Here we give the band gaps of 9 crystals of space group P2/m. The values come from r2SCAN calculations in GPAW. The crystal structures were relaxed beforehand with PBEsol. The mean atomic mass is not a calculated result. It follows from the formula.

<table>
<tr><th>crystal</th><th>band gap (eV)</th><th>mean atomic mass (u)</th></tr>
<tr><td>Al2CuPt</td><td>0.000</td><td>78</td></tr>
<tr><td>HfCrAgS4</td><td>0.620</td><td>67</td></tr>
<tr><td>NiAgSe2S2</td><td>0.000</td><td>65</td></tr>
<tr><td>NiCuSe2S2</td><td>0.000</td><td>57</td></tr>
<tr><td>FeRuS4</td><td>0.960</td><td>48</td></tr>
<tr><td>Al2NiCu</td><td>0.000</td><td>44</td></tr>
<tr><td>Al2GaInN4</td><td>1.916</td><td>37</td></tr>
<tr><td>AlGaCu2O4</td><td>1.774</td><td>36</td></tr>
<tr><td>ScAl2InN4</td><td>2.297</td><td>34</td></tr>
</table>

In most cases, a crystal with a larger band gap has a lower mean atomic mass. This is a tendency, not a law. Compare HfCrAgS4 and Al2NiCu: band gap 0.620 eV and 0.000 eV, mean atomic mass 67 u and 44 u. Here the crystal with the larger band gap has the higher mean atomic mass, against the trend. Split the table in two. The 3 crystals that contain nickel have a mean band gap of 0.000 eV. The remaining ones average 1.261 eV.